**Density, formation energy and density of states near the Fermi level for crystals of three elements, as calculated**

The following table holds 10 crystals of three elements. For each of them the density, formation energy and density of states near the Fermi level were calculated with LDA, and the program used was GPAW 26.7.0. The volumes here come from LDA, which usually makes them slightly smaller than measured. The densities are then slightly too high.

| crystal | structure | density (g/cm³) | formation energy (eV/atom) | DOS within 0.2 eV of the Fermi level (states/eV per atom) |
|---|---|---|---|---|
| AgPtPb | Imma | 14.82 | 0.0243 | 0.7 |
| Ni2SiGe | Pmc2_1 | 7.45 | -0.4832 | 0.3 |
| Ti2AlMo | Heusler | 6.01 | -0.3203 | 0.7 |
| LuHgSn | half-Heusler | 10.94 | -0.3313 | 0.6 |
| Nb3V3Sn2 | R32 | 8.64 | -0.1411 | 1.4 |
| ZnNiCu2 | P4/mmm | 9.48 | -0.1488 | 0.3 |
| AlMo6Sn | Pm-3 | 9.82 | -0.1250 | 0.6 |
| TaNbSi4 | F222 | 7.55 | -0.5697 | 0.3 |
| Li2AlPd | F-43m | 4.59 | -0.5470 | 0.4 |
| ScNbB4 | P6/mmm | 5.50 | -0.9788 | 0.2 |

- On the whole, the formation energy is higher where the density of states near the Fermi level is higher, although this is a tendency and not a strict rule.
- Ti2AlMo and AlMo6Sn go against the tendency. Although the density of states near the Fermi level of Ti2AlMo is higher (0.7 states/eV per atom versus 0.6 states/eV per atom), its formation energy is lower than that of AlMo6Sn (-0.3203 eV/atom versus -0.1250 eV/atom).
- The formation energy ranges from -0.9788 eV/atom for ScNbB4 up to 0.0243 eV/atom for AgPtPb.